### Band gaps of crystals of four elements

For 13 crystals of four elements, we calculate the band gaps with LAK, running the calculations in VASP, and collect the results in the table below. All calculations start from crystal structures that r2SCAN+D3(BJ) has already relaxed. We take the mean atomic mass straight from each formula rather than from the calculations.

| crystal | mean atomic mass (u) | band gap (eV) |
|---|---|---|
| NbW3Se4S4 (Pm) | 90.71 | 0.00 |
| In8Te3Se3S2 (Pm) | 100.15 | 1.00 |
| TiWTe2Se2 (P-6m2) | 107.47 | 0.00 |
| W2Mo2SeS7 (Pm) | 71.91 | 1.01 |
| WMoTe2Se2 (P-6m2) | 115.49 | 0.71 |
| ZnAl2GeO6 (P-6m2) | 28.80 | 0.00 |
| NbReTe2S2 (Pmn2_1) | 99.74 | 0.00 |
| BiSb3Te3Se3 (R3m) | 119.40 | 0.21 |
| WMoSeS3 (P3m1) | 75.82 | 1.04 |
| Sc2Sb2Te3Se3 (Pm) | 95.31 | 0.49 |
| WMo3Te7S (Pm) | 116.41 | 0.00 |
| W3MoTe4S4 (Pm) | 107.18 | 0.00 |
| GeSnBi4Te8 (Cm) | 146.29 | 0.32 |

With a mean atomic mass of 115.49 u against 116.41 u, WMoTe2Se2 and WMo3Te7S look alike, yet their band gaps differ clearly: 0.71 eV for WMoTe2Se2, 0.00 eV for WMo3Te7S. In these crystals, the band gap does not follow the mean atomic mass in any clear way. The 8 crystals that contain selenium have a mean band gap of 0.56 eV, while the others average 0.06 eV.